**Crystals that contain nitrogen and their volume per atom and density**

The following table contains calculated values: the volume per atom and density of 15 crystals that contain nitrogen, obtained with GFN1-xTB in tblite. The mean atomic mass is included for reference. It is derived from the formula, not from the calculations.

| crystal | structure | volume per atom (Å³) | density (g/cm³) | mean atomic mass (u) |
|---|---|---|---|---|
| B3PN2 | R32 | 12.0 | 2.112 | 15.24 |
| AlB3P2N2 | P-6m2 | 13.2 | 2.353 | 18.67 |
| GaB5P2N4 | Cm | 12.6 | 2.657 | 20.15 |
| B3AsN2 | C2/m | 9.5 | 3.924 | 22.56 |
| Al6P5N | C222 | 19.9 | 2.304 | 27.56 |
| Ti2CN | C2/m | 9.5 | 5.309 | 30.44 |
| Ti3CN2 | C2/c | 9.4 | 5.393 | 30.60 |
| Ti5CN4 | C2/m | 9.3 | 5.474 | 30.74 |
| TiN | R3m | 9.5 | 5.403 | 30.94 |
| V4C3N | Pm-3m | 8.7 | 6.089 | 31.73 |
| ZrTi4N5 | Immm | 9.3 | 6.270 | 35.27 |
| ZrTi3N4 | P4/mmm | 9.5 | 6.352 | 36.36 |
| Al4Ga3As6N | R3m | 21.1 | 4.389 | 55.76 |
| Ga4As3N | I-42m | 20.6 | 5.215 | 64.71 |
| In5AsP3N | R3m | 24.8 | 5.053 | 75.60 |

In5AsP3N shows the largest volume per atom in the table (24.8 Å³), while the smallest belongs to V4C3N (8.7 Å³). In general, a larger volume per atom goes together with a lower density. In5AsP3N and B3PN2 form an exception: with volume per atom values of 24.8 Å³ and 12.0 Å³, the density of In5AsP3N (5.053 g/cm³) is higher than that of B3PN2 (2.112 g/cm³). In5AsP3N takes up more volume per atom than B3PN2, yet it is denser. The reason is that its atoms are heavier on average, at 75.60 u against 15.24 u. Averaged over the 4 crystals that contain arsenic, the volume per atom is 19.0 Å³. For the remaining crystals the mean is 11.2 Å³.